A table of calculated mean nearest-neighbour distance and formation energy for crystals of four elements

We calculated the mean nearest-neighbour distance and formation energy of 12 crystals of four elements with MACE-MPA-0, using MACE, and collected the results in the table below.

| crystal | mean nearest-neighbour distance (Å) | formation energy (eV/atom) |
|---|---|---|
| AlIn3As2N2 (P3m1) | 2.28 | -0.024 |
| Al2Ni2CuIr (P-4m2) | 2.46 | -0.126 |
| MnFe3Pd2Pt2 (Pmmm) | 2.67 | -0.136 |
| VTl3SeS3 (R3m) | 2.52 | -0.603 |
| Zr2Ti2MoC5 (R3m) | 2.23 | -0.649 |
| MgPb2TeSe2 (Immm) | 2.97 | -0.662 |
| SrScCuS3 (Cmcm) | 2.47 | -1.622 |
| Mg2ZnCd3O6 (C2/m) | 2.22 | -1.716 |
| Ca2CuCl2O2 (I4/mmm) | 2.35 | -2.174 |
| SrLuGaO4 (I4mm) | 2.06 | -2.791 |
| Zr2HfGeO8 (P-4m2) | 2.02 | -2.984 |
| ZrHfSi2O8 (P1) | 1.71 | -3.147 |

A larger mean nearest-neighbour distance was, as a rule, accompanied by a higher formation energy. The tendency did not hold for MgPb2TeSe2 compared with AlIn3As2N2: with a larger mean nearest-neighbour distance (2.97 Å against 2.28 Å), MgPb2TeSe2 had a lower formation energy, -0.662 eV/atom against -0.024 eV/atom. A mean formation energy of -2.562 eV/atom was found for the 5 crystals that contain oxygen, and one of -0.546 eV/atom for the rest. The calculations placed AlIn3As2N2 at the top of the range in formation energy, with -0.024 eV/atom, and ZrHfSi2O8 at the bottom, with -3.147 eV/atom.